# Defect formation energy and outward shift of the neighbours of arsenic vacancies

The defect formation energy and outward shift of the neighbours of 11 arsenic vacancies were calculated with SevenNet-0 in SevenNet 0.13.0, and the results are collected in the following table.

```json
[
  {"crystal": "AlGa4As5", "crystal structure": "I-4", "defect": "As vacancy (next to 4 Ga), cell of 39 atoms", "defect formation energy (eV)": 2.607, "mean outward shift of neighbours (Å)": -0.4},
  {"crystal": "Al4As3P", "crystal structure": "Amm2", "defect": "As vacancy (site 2 of 2), cell of 31 atoms", "defect formation energy (eV)": 3.372, "mean outward shift of neighbours (Å)": -0.4},
  {"crystal": "Al3AsP2", "crystal structure": "P3m1", "defect": "As vacancy, cell of 23 atoms", "defect formation energy (eV)": 3.499, "mean outward shift of neighbours (Å)": -0.3},
  {"crystal": "Al3In2As5", "crystal structure": "R3m", "defect": "As vacancy (site 1 of 5), cell of 29 atoms", "defect formation energy (eV)": 3.390, "mean outward shift of neighbours (Å)": -0.3},
  {"crystal": "Ga4As3P", "crystal structure": "I-42m", "defect": "As vacancy (site 2 of 2), cell of 31 atoms", "defect formation energy (eV)": 2.590, "mean outward shift of neighbours (Å)": -0.3},
  {"crystal": "AlInAs2", "crystal structure": "P-4m2", "defect": "As vacancy, cell of 31 atoms", "defect formation energy (eV)": 2.280, "mean outward shift of neighbours (Å)": -0.3},
  {"crystal": "Nb2AsC", "crystal structure": "P6_3/mmc", "defect": "As vacancy, cell of 31 atoms", "defect formation energy (eV)": 1.468, "mean outward shift of neighbours (Å)": 0.0},
  {"crystal": "SrMn2As2", "crystal structure": "P-3m1", "defect": "As vacancy, −1.6% biaxial strain in the (0001) plane, cell of 29 atoms", "defect formation energy (eV)": 3.087, "mean outward shift of neighbours (Å)": 0.0},
  {"crystal": "ScAs", "crystal structure": "rock salt", "defect": "As vacancy, cell of 31 atoms", "defect formation energy (eV)": -0.150, "mean outward shift of neighbours (Å)": 0.1},
  {"crystal": "LaAs", "crystal structure": "rock salt", "defect": "As vacancy, cell of 31 atoms", "defect formation energy (eV)": -0.335, "mean outward shift of neighbours (Å)": 0.1},
  {"crystal": "SrPd2As2", "crystal structure": "I4/mmm", "defect": "As vacancy, cell of 24 atoms", "defect formation energy (eV)": 1.016, "mean outward shift of neighbours (Å)": 0.3}
]
```

Broadly speaking, the crystals with a higher defect formation energy are those with a smaller outward shift of the neighbours, though the link is a tendency rather than a rule. The As vacancy in Al3AsP2 and the As vacancy in AlGa4As5 go against this tendency. The As vacancy in Al3AsP2 has the higher defect formation energy (3.499 eV against 2.607 eV), yet its outward shift of the neighbours is larger: -0.3 Å against -0.4 Å. A second exception appears when the As vacancy in SrMn2As2 is compared with the As vacancy in AlInAs2. The As vacancy in SrMn2As2 has the higher defect formation energy (3.087 eV against 2.280 eV), yet its outward shift of the neighbours of 0.0 Å is larger than the -0.3 Å found for the As vacancy in AlInAs2. For the 5 crystals that contain aluminium, the defect formation energy averages 3.030 eV, whereas the remaining crystals have a mean of 1.279 eV. Each defect is neutral, and its energy is calculated for atoms exchanged with the pure elements.